The table lists the maximum atomic spin moment and maximum gap near the Fermi level of 11 point defects in crystals that contain sulfur, calculated with HSE06 in VASP. Structural relaxation was carried out earlier with a separate method, r2SCAN.

\begin{tabular}{lrrrr}
\hline
crystal & crystal structure & defect & max. spin moment of an atom (μB) & max. gap near the Fermi level (eV) \\
\hline
ZnS & wurtzite & Nb-doped, cell of 36 atoms & 1.9 & 1.5 \\
Cu2ZnSnS4 & I-4 & Mo-doped, cell of 40 atoms & 1.6 & 1.5 \\
BeS & zinc blende & Ge-doped, cell of 54 atoms & 0.6 & 1.3 \\
Sc2S3 & Fddd & Sb-doped, cell of 40 atoms & 0.4 & 0.7 \\
In2S3 & R-3c & As-doped, cell of 30 atoms & 0.3 & 0.6 \\
Au2SnS3 & Cc & Au vacancy (site 2 of 2), cell of 35 atoms & 0.3 & 1.5 \\
SrS3 & Aea2 & 25\% Lu & 0.2 & 0.9 \\
SnS2 & I-42d & Bi-doped, cell of 30 atoms & 0.2 & 1.4 \\
LiZnPS4 & I-4 & Si-doped, cell of 35 atoms & 0.1 & 3.7 \\
CdHgS2 & R3m & Cd vacancy, cell of 27 atoms & 0.1 & 1.0 \\
Al2GaInS6 & R3 & Cd-doped, cell of 30 atoms & 0.1 & 2.1 \\
\hline
\end{tabular}

The maximum gap near the Fermi level is largest for Si-doped LiZnPS4 and smallest for As-doped In2S3. No consistent trend connects the maximum gap near the Fermi level with the maximum atomic spin moment in this table. A mean maximum gap near the Fermi level of 2.2 eV is found for the 3 crystals that contain zinc, while the other crystals average 1.2 eV.